### Minimum optical phonon frequency, electron–phonon coupling constant, shear modulus and Poisson's ratio of crystals that contain niobium

The table below lists minimum optical phonon frequency, electron–phonon coupling constant, shear modulus and Poisson's ratio for 17 crystals that contain niobium. All values were calculated with PBEsol in the unnamed code.

| crystal | min. optical phonon at Γ (cm⁻¹) | electron–phonon coupling λ | shear modulus (GPa) | Poisson's ratio |
|---|---|---|---|---|
| NbAl5Ni4 (P4/mmm) | 91.44 | 0.267 | 80 | 0.2969 |
| Nb4Ru2CN (P-3m1) | 48.30 | 1.052 | 90 | 0.3464 |
| NbMoSiC (P-6m2) | 107.82 | 0.831 | 110 | 0.2959 |
| NbMo3 (P4/mmm) | 169.98 | 0.276 | 111 | 0.3105 |
| TaNbSi (Fmmm) | 111.53 | 0.326 | 112 | 0.2786 |
| Nb2AlN (P6_3/mmc) | 85.67 | 0.315 | 118 | 0.2592 |
| Ta3NbN2 (P3m1) | 65.56 | 0.527 | 129 | 0.2982 |
| NbRe2 (CdI2 type) | 106.91 | 0.994 | 132 | 0.3152 |
| TiNb2AlC2 (P6_3/mmc) | 74.26 | 0.254 | 134 | 0.2274 |
| NbCo6W (P-6m2) | 123.49 | 0.213 | 146 | 0.2836 |
| TiNb2CN2 (P-6m2) | 140.93 | 0.621 | 168 | 0.2626 |
| Ta2NbCN2 (Pm) | 131.69 | 0.322 | 172 | 0.2620 |
| HfNbMo2N4 (P2/m) | 111.47 | 0.701 | 193 | 0.2570 |
| Nb5MoN6 (P-6m2) | 84.72 | 0.323 | 194 | 0.2639 |
| Nb2WCN2 (P-6m2) | 136.20 | 0.239 | 207 | 0.2465 |
| TaNb2CN2 (P3m1) | 135.73 | 0.268 | 208 | 0.2372 |
| TiTaNbC3 (I4mm) | 166.31 | 0.569 | 224 | 0.2104 |

The Poisson's ratio ranges from 0.2104 for TiTaNbC3 to 0.3464 for Nb4Ru2CN. Shear modulus and Poisson's ratio mostly move in opposite directions. Where the shear modulus is higher, the Poisson's ratio is usually lower. Nb5MoN6 and TiNb2AlC2 go against this. Nb5MoN6 has the higher shear modulus, 194 GPa against 134 GPa. Yet its Poisson's ratio is higher, 0.2639 against 0.2274. A further case is NbRe2 next to NbMoSiC. The shear modulus is 132 GPa for NbRe2 and 110 GPa for NbMoSiC, which makes it higher for NbRe2. The Poisson's ratio of NbRe2, at 0.3152, is still higher than that of NbMoSiC, at 0.2959. These results do not tell us which of the crystals can be made. Some have never been made and exist only on paper.